### Mean nearest-neighbour distance and band gap in a set of single layers that contain sulfur

The table below gives the mean nearest-neighbour distance and band gap of 11 single layers that contain sulfur, calculated with PBE+D3(BJ) in CP2K.

| crystal | mean nearest-neighbour distance (Å) | band gap (eV) |
|---|---|---|
| Sn4Te4SeS3 | 2.74 | 0.00 |
| Al2CuS4 | 2.26 | 0.00 |
| SiGeSe2S2 | 2.40 | 0.00 |
| In2Te2S | 2.81 | 0.00 |
| GePbSe2S2 | 2.54 | 0.00 |
| Sb2Te2S | 2.92 | 0.84 |
| SnSeS | 2.66 | 0.90 |
| SnS2 | 2.60 | 1.51 |
| In4TeS3 | 2.59 | 1.85 |
| GaInS2 | 2.45 | 1.97 |
| GaS | 2.35 | 2.56 |

There is no evident trend linking the mean nearest-neighbour distance to the band gap across these entries. At 2.92 Å, the mean nearest-neighbour distance of Sb2Te2S exceeds that of every other entry, and at 2.26 Å, the mean nearest-neighbour distance of Al2CuS4 is below all the rest.